## Computed bulk modulus, elastic constant C11, shear modulus and minimum optical phonon frequency of crystals that contain bismuth

Using SIESTA 5.4.2 at the LDA level, we obtain the bulk modulus, elastic constant C11, shear modulus and minimum optical phonon frequency of 13 crystals that contain bismuth, listed in the table.

| crystal | bulk modulus (GPa) | C11 (GPa) | shear modulus (GPa) | min. optical phonon at Γ (cm⁻¹) |
|---|---|---|---|---|
| InCdBiTe (R3m) | 45 | 70 | 16.0 | 24.61 |
| NaLi5Bi2 (P3m1) | 26 | 64 | 20.5 | 38.71 |
| Bi2S3 (R-3m) | 48 | 108 | 29.9 | 49.88 |
| Mg2CdBi2 (P-3m1) | 45 | 56 | 7.3 | 51.08 |
| Al2BiAs (P-4m2) | 57 | 105 | 30.6 | 61.19 |
| BiSbSe3 (R3m) | 51 | 103 | 29.9 | 52.73 |
| Bi2Se3 (R-3m) | 52 | 101 | 29.3 | 48.51 |
| Bi2Te2S (R-3m) | 42 | 88 | 24.2 | 42.96 |
| GaInBiAs (R3m) | 52 | 88 | 23.9 | 35.68 |
| LiBiO3 (R3c) | 96 | 179 | 64.3 | 148.00 |
| In2BiAs (P-4m2) | 47 | 75 | 18.7 | 31.79 |
| Na6BiSb (P-6m2) | 22 | 45 | 13.2 | 39.52 |
| Ge2Bi2Se5 (P-3m1) | 53 | 110 | 34.8 | 33.16 |

LiBiO3 has the highest shear modulus in the table (64.3 GPa), and Mg2CdBi2 has the lowest shear modulus (7.3 GPa). In most cases a higher elastic constant C11 comes with a higher shear modulus. A case that does not fit is the comparison of InCdBiTe (elastic constant C11 70 GPa, shear modulus 16.0 GPa) with NaLi5Bi2 (elastic constant C11 64 GPa, shear modulus 20.5 GPa), where the higher elastic constant C11 is accompanied by a lower shear modulus.